**Calculated values for crystals that contain sulfur, densities of states near the Fermi level**

This memo covers 10 crystals that contain sulfur. Their densities of states near the Fermi level come from PW91 calculations run in GPAW and are given in the table that follows. The structures used here were first relaxed with PBE. The tabulated values were then calculated on those fixed structures. The mean atomic mass follows from the formula, so it does not depend on the method used.

```
crystal             mean atomic mass (u)  DOS within 0.2 eV of the Fermi level (states/eV per atom)
Al2CS (R-3m)                        24.5                                                      0.033
TiAu4S4 (I-42m)                    107.1                                                      0.045
Ca2CdSnS4 (P4/mmm)                  54.9                                                      0.086
Pt2Te2SeS (Pm)                     126.1                                                      0.294
Pt2Pb3SeS4 (Cm)                    121.9                                                      0.402
Pd2Te2SeS (Pm)                      96.5                                                      0.421
TiMoCS (P-6m2)                      47.0                                                      0.467
In4Se2SI (Cm)                       97.0                                                      0.512
TaNbS5 (Pm)                         62.0                                                      0.594
FeS (Pnma)                          44.0                                                      0.696
```

The density of states near the Fermi level spans a range from 0.033 states/eV per atom for Al2CS up to 0.696 states/eV per atom for FeS. There is no clear connection here between density of states near the Fermi level and mean atomic mass.